Crystals of space group F-43m: elastic constant C12, longitudinal speed of sound, Poisson's ratio and minimum direct gap

For 6 crystals of space group F-43m, elastic constant C12, longitudinal speed of sound, Poisson's ratio and minimum direct gap were computed with PBEsol, using SIESTA 5.4.2, and are collected below.

```
crystal	C12 (GPa)	longitudinal speed of sound (km/s)	Poisson's ratio	minimum direct gap (eV)
ZnGa4CdO8	154.7	6.5	0.338	1.977
KNaGeF6	16.4	4.5	0.277	5.613
NaTlGeF6	22.6	3.4	0.316	4.935
ZnIn4CdO8	124.2	5.5	0.348	1.079
TlAgGeF6	31.3	3.1	0.427	2.816
Zn4WO7	148.6	6.0	0.394	2.743
```

Of all entries, KNaGeF6 comes out with the largest minimum direct gap (5.613 eV) and ZnIn4CdO8 with the smallest minimum direct gap (1.079 eV). On the whole, minimum direct gap and elastic constant C12 move in opposite directions. Where the minimum direct gap is larger, the elastic constant C12 is mostly lower. Not every pair follows the tendency. The minimum direct gap of ZnGa4CdO8 is larger than that of ZnIn4CdO8 (1.977 eV versus 1.079 eV), while its elastic constant C12 of 154.7 GPa is higher than the 124.2 GPa of ZnIn4CdO8. Those that contain germanium, 3 in number, average a minimum direct gap of 4.455 eV. For the other crystals the mean is 1.933 eV. Some of these crystals exist only on paper, and the calculations here do not show which of them can be made.